## Calculated density and mean nearest-neighbour distance of crystals that contain oxygen

This table holds calculated density and mean nearest-neighbour distance for 15 crystals that contain oxygen. The calculations used MACE-MPA-0 and were run in MACE 0.3.16. Unlike the other columns, the mean atomic mass follows directly from the formula.

```
crystal,structure,density (g/cm³),mean nearest-neighbour distance (Å),mean atomic mass (u)
Lu2Y2S5O,C2,5.195,2.4768,70.41
KYSn2O6,Fm-3m,5.686,2.2031,46.14
K2TaNbO6,Fm-3m,5.628,2.1846,44.80
GaInO2,P6_3/mmc,6.709,2.1035,54.14
RuBiO3,R3m,8.828,2.0811,71.61
Hf2TiNbO8,P-42m,7.986,1.9706,52.15
HfTi2NbO8,P-4m2,6.394,1.9687,41.26
KTcO4,I4_1/a,2.957,1.9341,33.35
WGeO5,Pm,6.659,1.8870,48.07
Ge4SN4O,Cm,4.422,1.8637,39.46
Al2O3,R-3,3.684,1.8631,20.39
WMoO6,Cmm2,5.338,1.8195,46.97
SnSiO4,F222,3.300,1.7368,35.13
MnPO4,Cmcm,3.572,1.6094,24.98
CsKH4SO5,Cm,2.486,1.4867,24.01
```

Where the mean nearest-neighbour distance is larger, the mean atomic mass is mostly higher too. An exception: KTcO4 has a larger mean nearest-neighbour distance than WMoO6 (1.9341 Å against 1.8195 Å), yet its mean atomic mass of 33.35 u is lower than the 46.97 u of WMoO6. The mean nearest-neighbour distance is 1.8870 Å for WGeO5 and 1.8631 Å for Al2O3, almost equal. The mean atomic mass, however, is 48.07 u and 20.39 u.

Calculations of this kind do not show whether all of these crystals can be made. Some exist only on paper.